## Table of outward shift of the neighbours and maximum shift of a host atom for point defects in crystals that contain nitrogen

For this part of the report, 9 point defects in crystals that contain nitrogen were calculated with PBEsol in Quantum ESPRESSO, and their outward shift of the neighbours and maximum shift of a host atom are given in the table.

```
crystal   crystal structure                                                                  defect  mean outward shift of neighbours (Å)  max. shift of a host atom (Å)
Sc5GaN6               P-6m2                              Sc vacancy (site 3 of 3), cell of 35 atoms                                 0.142                           0.17
Si3Ge3N8                 R3                                            Ge vacancy, cell of 27 atoms                                 0.001                           0.12
TaNbCN                  R3m                                             N vacancy, cell of 27 atoms                                -0.004                           0.06
ZrTiN2                 R-3m                                            Ti vacancy, cell of 31 atoms                                 0.092                           0.10
InAlN2                 P3m1                               N vacancy (site 5 of 6), cell of 35 atoms                                 0.026                           0.35
InN                wurtzite  In vacancy, −1.5% biaxial strain in the (0001) plane, cell of 35 atoms                                 0.191                           0.31
ZrNbCN                  R3m                                       C-on-N antisite, cell of 28 atoms                                -0.024                           0.04
Si2GeN4              P2_1/m                                     Si-on-Ge antisite, cell of 28 atoms                                -0.075                           0.08
ScInN2                 Pmm2                               N vacancy (site 2 of 6), cell of 23 atoms                                 0.053                           0.13
```

The N vacancy in InAlN2 had the largest maximum shift of a host atom of all the crystals, 0.35 Å, whereas the maximum shift of a host atom of the C-on-N antisite in ZrNbCN was the smallest, 0.04 Å. Crystals with a larger outward shift of the neighbours tended to have a larger maximum shift of a host atom as well. The trend was broken by the Sc vacancy in Sc5GaN6 and the N vacancy in InAlN2: although the outward shift of the neighbours of the Sc vacancy in Sc5GaN6 (0.142 Å) was larger than that of the N vacancy in InAlN2 (0.026 Å), its maximum shift of a host atom (0.17 Å) was smaller than that of the N vacancy in InAlN2 (0.35 Å). Averaged over the 3 crystals that contain indium, the maximum shift of a host atom was 0.26 Å. For the other crystals it was 0.10 Å.